Crystals that contain rhodium, calculated transverse speed of sound, formation energy, Young's modulus and density

Calculations with PET-MAD-S 1.6 in UPET 0.3.1 were performed for 13 crystals that contain rhodium, and the resulting transverse speed of sound, formation energy, Young's modulus and density are collected in the table below.

\begin{tabular}{lrrrrr}
\hline
crystal & structure & transverse speed of sound (km/s) & formation energy (eV/atom) & Young's modulus (GPa) & density (g/cm³) \\
\hline
NbV3Rh12 & Im-3m & 3.498 & -0.451 & 345.67 & 11.2 \\
Al4RhRu3 & Im-3m & 3.772 & -0.856 & 288.69 & 8.1 \\
Al4Rh3Ru & Im-3m & 3.770 & -1.093 & 286.02 & 8.1 \\
Al2RhRu & Heusler & 3.691 & -0.988 & 277.52 & 8.1 \\
AlRh & CsCl type & 3.636 & -1.169 & 267.64 & 8.1 \\
AlGaRh2 & P-3m1 & 3.022 & -0.956 & 222.58 & 9.4 \\
RhIrMo6 & P-4m2 & 2.666 & -0.055 & 222.42 & 11.8 \\
Hf3Rh3SiGe2 & P-6 & 2.657 & -0.991 & 211.26 & 11.7 \\
MgRh & CsCl type & 3.105 & -0.484 & 172.76 & 7.2 \\
PtRhMo6 & P4/mmm & 2.220 & 0.044 & 161.87 & 11.9 \\
Al2CuRh & C2/m & 2.773 & -0.476 & 137.98 & 6.7 \\
Th3AlGa2Rh3 & Amm2 & 1.919 & -0.981 & 104.83 & 10.6 \\
Hf2Rh & I4/mcm & 1.460 & -0.615 & 78.98 & 13.2 \\
\hline
\end{tabular}

A higher Young's modulus tends to go with a higher transverse speed of sound in this table. An exception is found in NbV3Rh12 and Al4Rh3Ru: NbV3Rh12 has the higher Young's modulus of the two (345.67 GPa against 286.02 GPa), yet its transverse speed of sound is lower than that of Al4Rh3Ru (3.498 km/s against 3.770 km/s). Another deviation is observed for RhIrMo6 relative to MgRh. The Young's modulus of RhIrMo6 is higher (222.42 GPa versus 172.76 GPa), whereas the transverse speed of sound of RhIrMo6, at 2.666 km/s, is lower than that of MgRh, at 3.105 km/s. For the 3 crystals that contain ruthenium, the mean transverse speed of sound is 3.744 km/s. For the remaining crystals it is 2.696 km/s. The transverse speed of sound ranges from 1.460 km/s for Hf2Rh to 3.772 km/s for Al4RhRu3.